### Crystals of three elements: mean nearest-neighbour distance, density of states near the Fermi level and formation energy

For 12 crystals of three elements the table gives mean nearest-neighbour distance, density of states near the Fermi level and formation energy, each value calculated at the PBE level with CP2K.

```
crystal    structure  mean nearest-neighbour distance (Å)  DOS within 0.2 eV of the Fermi level (states/eV per atom)  formation energy (eV/atom)
Ga2BC2        I4/mmm                                 1.70                                                      0.150                        0.68
VMoO5           I4mm                                 1.82                                                      0.300                       −1.99
Hf4CN3          R-3m                                 2.27                                                      0.270                       −1.71
Al4Ni3Pt          R3                                 2.45                                                      0.267                       −0.73
Ti3IrSi4          Pm                                 2.49                                                      0.566                       −0.62
TiMo2Si6        C222                                 2.53                                                      0.368                       −0.47
Zr3PtSi4          Pm                                 2.55                                                      0.516                       −0.70
HfSiSe4        P-4m2                                 2.56                                                      0.169                       −0.48
Nb3Al2Mo3       Pmm2                                 2.61                                                      0.949                       −0.22
HfVSi2          Pmmm                                 2.63                                                      0.712                       −0.32
BaPd2Bi2      P4/mmm                                 3.03                                                      0.580                       −0.42
LuMg6Hf        P-6m2                                 3.17                                                      0.569                        0.08
```

If you run down the column, LuMg6Hf has the largest mean nearest-neighbour distance at 3.17 Å, and Ga2BC2 has the smallest at 1.70 Å. There is a tendency here: where the density of states near the Fermi level is higher, the mean nearest-neighbour distance is usually larger too. An exception is VMoO5: its density of states near the Fermi level is higher than that of HfSiSe4 (0.300 states/eV per atom against 0.169 states/eV per atom), yet its mean nearest-neighbour distance is smaller (1.82 Å against 2.56 Å).